# Table: maximum gap near the Fermi level and defect formation energy for point defects in crystals that contain sulfur

Here we have 9 point defects in crystals that contain sulfur. For each one the table gives the maximum gap near the Fermi level and defect formation energy. These are calculated values, from r2SCAN runs in VASP 6.6.1.

<table>
<tr><th>crystal</th><th>crystal structure</th><th>defect</th><th>max. gap near the Fermi level (eV)</th><th>defect formation energy (eV)</th></tr>
<tr><td>In4SeS5</td><td>C2</td><td>S-on-Se antisite, cell of 40 atoms</td><td>0.76</td><td>-0.21</td></tr>
<tr><td>Pb3SeS2</td><td>C2/m</td><td>Se-on-S antisite (site 3 of 3), cell of 36 atoms</td><td>0.66</td><td>0.00</td></tr>
<tr><td>Zr2Sn2Se3S5</td><td>Cm</td><td>Se-on-Sn antisite (next to 4 S and 2 Se), cell of 24 atoms</td><td>0.34</td><td>2.16</td></tr>
<tr><td>Cd6Te2Se3S</td><td>P3m1</td><td>Te vacancy (site 1 of 2), cell of 35 atoms</td><td>0.52</td><td>2.37</td></tr>
<tr><td>Cd3Se2S</td><td>Cm</td><td>Se vacancy (site 3 of 4), cell of 35 atoms</td><td>1.73</td><td>2.79</td></tr>
<tr><td>PbSb2S3O3</td><td>Cm</td><td>O vacancy (site 1 of 2), cell of 26 atoms</td><td>1.13</td><td>3.04</td></tr>
<tr><td>Zn3SeS2</td><td>P3m1</td><td>Zn interstitial, cell of 37 atoms</td><td>1.24</td><td>3.31</td></tr>
<tr><td>Be4Se3S</td><td>P-43m</td><td>Be vacancy, cell of 63 atoms</td><td>2.69</td><td>4.11</td></tr>
<tr><td>Cd2SeS</td><td>P3m1</td><td>Cd vacancy (next to 3 S and 1 Se), cell of 35 atoms</td><td>1.44</td><td>4.22</td></tr>
</table>

Which crystal has the largest maximum gap near the Fermi level? It is the Be vacancy in Be4Se3S, at 2.69 eV. The smallest belongs to the Se-on-Sn antisite in Zr2Sn2Se3S5, at 0.34 eV. A rough rule holds in this set. A higher defect formation energy tends to come with a larger maximum gap near the Fermi level. Treat it as a tendency only. Not every pair follows the trend. For the Se-on-Sn antisite in Zr2Sn2Se3S5 the defect formation energy is 2.16 eV and the maximum gap near the Fermi level is 0.34 eV. For the S-on-Se antisite in In4SeS5 they are -0.21 eV and 0.76 eV. So the Se-on-Sn antisite in Zr2Sn2Se3S5 has the higher defect formation energy, but its maximum gap near the Fermi level is smaller. Each defect is neutral. The energy counts atoms as taken from or given to the pure elements.